# Calculated volume per atom and density for crystals with the rock-salt structure

Here are 7 crystals with the rock-salt structure with their volume per atom and density. The values come from revPBE+D4 calculations run in the unnamed plane-wave code. The mean atomic mass doesn't come out of the calculations at all. It is fixed by the formula.

```
crystal,volume per atom (Å³),density (g/cm³),mean atomic mass (u)
CdTe,27.25,7.312,120
ZrC,12.82,6.686,52
SnSe,26.39,6.219,99
YSb,28.92,6.048,105
MnSe,18.49,6.013,67
ScAs,19.85,5.014,60
SrO,17.40,4.944,52
```

Broadly, the crystals with a higher mean atomic mass are the ones with a larger volume per atom, though there are exceptions. CdTe doesn't fit that tendency. Its mean atomic mass is higher than that of YSb (120 u against 105 u), yet its volume per atom is smaller (27.25 Å³ against 28.92 Å³). At the top end for volume per atom is YSb with 28.92 Å³. At the bottom is ZrC with 12.82 Å³.